This table shows the maximum atomic spin moment and gap between filled and empty levels of 10 point defects in crystals that contain oxygen. None of the values is measured: all were calculated in the unnamed code with r2SCAN+D3(BJ)-ATM. Before these calculations, the structures had been relaxed with another method, r2SCAN.

```
crystal    crystal structure                                      defect  max. spin moment of an atom (μB)  gap between filled and empty levels (eV)
Sr2ZrTiO6               I4/m                Sr vacancy, cell of 39 atoms                             0.108                                       0.0
Mg2ZnO3                P-3m1                  Cu-doped, cell of 36 atoms                             0.676                                       1.0
MgZnO2                    Cm  Zn vacancy (site 1 of 4), cell of 31 atoms                             0.495                                       0.2
Sc2AlGaO6                 Cm                  Cl-doped, cell of 40 atoms                             0.203                                       0.4
NaNO3                   R-3c            N interstitial, cell of 31 atoms                             0.212                                       1.3
LuVO4                 I4_1/a                  Ti-doped, cell of 24 atoms                             0.159                                       0.0
KPd2O3                  R-3m                  Ba-doped, cell of 48 atoms                             0.503                                       0.0
YAlO3                    R32            Y interstitial, cell of 41 atoms                             0.132                                       0.6
Ca2Nb2O7               Fd-3m                  Sn-doped, cell of 44 atoms                             0.248                                       0.0
Y2Ti2O7                Fd-3m           Li interstitial, cell of 45 atoms                             0.182                                       0.4
```

For these crystals the maximum atomic spin moment does not follow the gap between filled and empty levels in any clear way. Among the crystals in the table, Cu-doped Mg2ZnO3 has the largest maximum atomic spin moment (0.676 μB), and the Sr vacancy in Sr2ZrTiO6 has the smallest maximum atomic spin moment (0.108 μB).